Computed mean nearest-neighbour distance and maximum atomic spin moment of crystals of three elements

For 8 crystals of three elements, we calculated the mean nearest-neighbour distance and maximum atomic spin moment with PBE in VASP 6.6.1, and the results are collected below. The mean atomic mass is not a calculated result. It follows directly from the chemical formula.

| crystal | structure | mean nearest-neighbour distance (Å) | mean atomic mass (u) | max. spin moment of an atom (μB) |
|---|---|---|---|---|
| Eu3GaO | Pm-3m | 2.68 | 108.3 | 6.6 |
| CoPdPt | I4mm | 2.63 | 120.1 | 2.0 |
| CoAgRu2 | P6/mmm | 2.51 | 92.2 | 2.2 |
| Fe3Co2Ni7 | Pmmm | 2.48 | 58.0 | 2.8 |
| BaCuF4 | Cmc2_1 | 2.12 | 46.1 | 0.7 |
| MgNiO2 | P3m1 | 2.11 | 28.7 | 1.6 |
| DyAlO3 | R-3c | 1.98 | 47.5 | 4.8 |
| MnCrO3 | R-3 | 1.98 | 31.0 | 3.4 |

There is a general tendency here: where the mean atomic mass is higher, the mean nearest-neighbour distance is usually larger as well. Comparing DyAlO3 and MgNiO2 shows an exception. The mean atomic mass is higher for DyAlO3 (47.5 u) than for MgNiO2 (28.7 u). The mean nearest-neighbour distance, however, is smaller for DyAlO3 (1.98 Å) than for MgNiO2 (2.11 Å).